Computed mean nearest-neighbour distance and density of crystals of four elements

This table collects calculated values of mean nearest-neighbour distance and density for 16 crystals of four elements. The calculations used PBEsol as implemented in VASP. The column of mean atomic masses is taken from the formulas rather than computed.

```
crystal            mean atomic mass (u)  mean nearest-neighbour distance (Å)  density (g/cm³)
LuGaIn2O6 (R3)                     57.0                                2.052            7.856
Ca2MnPbO6 (I4/m)                   43.8                                2.021            6.079
AlIn2AsN2 (Cm)                     59.9                                2.096            5.710
AlGa3PN3 (Pm)                      38.6                                1.976            4.875
Ga4AsPN2 (P2_1)                    51.6                                2.067            5.438
ZrTiW3C5 (R3m)                     75.1                                2.177           11.722
Al2InAs2N (Imm2)                   55.4                                2.256            4.698
Ag6BiSbO8 (P2)                     69.1                                2.132            8.165
Cu3SbTe2S2 (C2)                    79.0                                2.356            5.754
Sr2TiMnO6 (Fm-3m)                  37.4                                2.058            5.516
MnGa3Co3Pb (R3)                    81.0                                2.428            9.747
GaAgSeS (P-4)                      72.2                                2.390            5.316
Hf2Ti2CN3 (R-3m)                   63.3                                2.183            9.943
Mg6SbAs2P (Fmm2)                   44.8                                2.634            3.063
TiCoRhRu (Pmmm)                    77.7                                2.606           10.046
RbLaAsCl (R3m)                     83.7                                3.085            4.239
```

On the whole, the crystals with the higher mean atomic mass are also those with the larger mean nearest-neighbour distance. The tendency does not hold for ZrTiW3C5 and Mg6SbAs2P. Although the mean atomic mass is higher for ZrTiW3C5, at 75.1 u compared with 44.8 u, its mean nearest-neighbour distance of 2.177 Å is smaller than the 2.634 Å of Mg6SbAs2P. The mean nearest-neighbour distance is largest for RbLaAsCl (3.085 Å). It is smallest for AlGa3PN3 (1.976 Å).